**Surface energy and mean nearest-neighbour distance of films with (110) faces**

Here are 11 films with (110) faces, each with its surface energy and mean nearest-neighbour distance. The numbers come from calculations with SevenNet-0+D3(BJ), run in SevenNet.

| crystal | crystal structure | film | surface energy (J/m²) | mean nearest-neighbour distance (Å) |
|---|---|---|---|---|
| Cs2TiBr2Cl4(110) | Imm2 | 18.0 Å | 0.14 | 2.681 |
| Cs3I2Br(110) | P4/mmm | 6.3 Å | 0.15 | 3.784 |
| RbI(110) | CsCl type | 15.4 Å | 0.19 | 3.780 |
| CdSe(110) | zinc blende | 12.9 Å | 0.45 | 2.624 |
| GaCuSe2(110) | I-42d | 7.9 Å | 0.58 | 2.377 |
| TiO2(110) | P4_2/mnm | 6.5 Å | 0.66 | 1.859 |
| InP(110) | zinc blende | 4.2 Å | 0.69 | 2.537 |
| ZnO(110) | zinc blende | 9.7 Å | 1.18 | 1.945 |
| GaAlN2(110) | P4/mmm | 10.4 Å | 1.31 | 2.034 |
| SrO(110) | rock salt | 9.0 Å | 1.37 | 2.467 |
| InAlN2(110) | I-42d | 5.0 Å | 2.00 | 1.890 |

Crystals with a higher surface energy tend to have a smaller mean nearest-neighbour distance. The tendency does not hold for SrO(110) and TiO2(110). Of the two, SrO(110) has the higher surface energy, at 1.37 J/m² compared with 0.66 J/m². But its mean nearest-neighbour distance of 2.467 Å is larger than the 1.859 Å of TiO2(110).

One more pair runs against the pattern, InP(110) and GaCuSe2(110). Of the two, InP(110) has the higher surface energy, 0.69 J/m² against 0.58 J/m². Its mean nearest-neighbour distance is still larger, at 2.537 Å compared with 2.377 Å for GaCuSe2(110). At the top of the surface energy scale sits InAlN2(110), with 2.00 J/m². At the bottom sits Cs2TiBr2Cl4(110), with 0.14 J/m².